Point defects in crystals that contain nickel: calculated outward shift of the neighbours, density of states near the Fermi level, defect formation energy and maximum shift of a host atom

The values of outward shift of the neighbours, density of states near the Fermi level, defect formation energy and maximum shift of a host atom below were calculated, not measured. They cover 7 point defects in crystals that contain nickel and were obtained with LDA in CP2K 2026.2.

| crystal | crystal structure | defect | mean outward shift of neighbours (Å) | DOS within 0.4 eV of the Fermi level (states/eV per atom) | defect formation energy (eV) | max. shift of a host atom (Å) |
|---|---|---|---|---|---|---|
| TiNiSi2 | P4/mmm | Ni vacancy, cell of 31 atoms | -0.007 | 0.460 | 0.99 | 0.31 |
| NiS2 | Pa-3 | Ni-on-S antisite, cell of 24 atoms | 0.046 | 0.718 | 0.62 | 0.18 |
| NiTe2 | CdI2 type | Te vacancy, cell of 26 atoms | 0.176 | 0.565 | 1.51 | 0.18 |
| NiAs | NiAs type | Ni vacancy, cell of 31 atoms | -0.051 | 0.563 | 0.85 | 0.11 |
| NiB | Cmcm | B vacancy, cell of 23 atoms | -0.027 | 0.340 | 0.26 | 0.09 |
| CoNi3Si8 | Pm-3m | Si vacancy, cell of 23 atoms | 0.039 | 0.254 | 1.77 | 0.08 |
| CoNiSi4 | R-3m | Ni vacancy, cell of 23 atoms | -0.060 | 0.259 | 2.82 | 0.08 |

Where the density of states near the Fermi level is higher, the maximum shift of a host atom is usually larger too. The Ni-on-S antisite in NiS2 and the Ni vacancy in TiNiSi2 go against the tendency. The density of states near the Fermi level is higher for the Ni-on-S antisite in NiS2, at 0.718 states/eV per atom against 0.460 states/eV per atom. Its maximum shift of a host atom is still smaller, at 0.18 Å against 0.31 Å. The defects are neutral. Their energies are for atoms exchanged with the pure elements.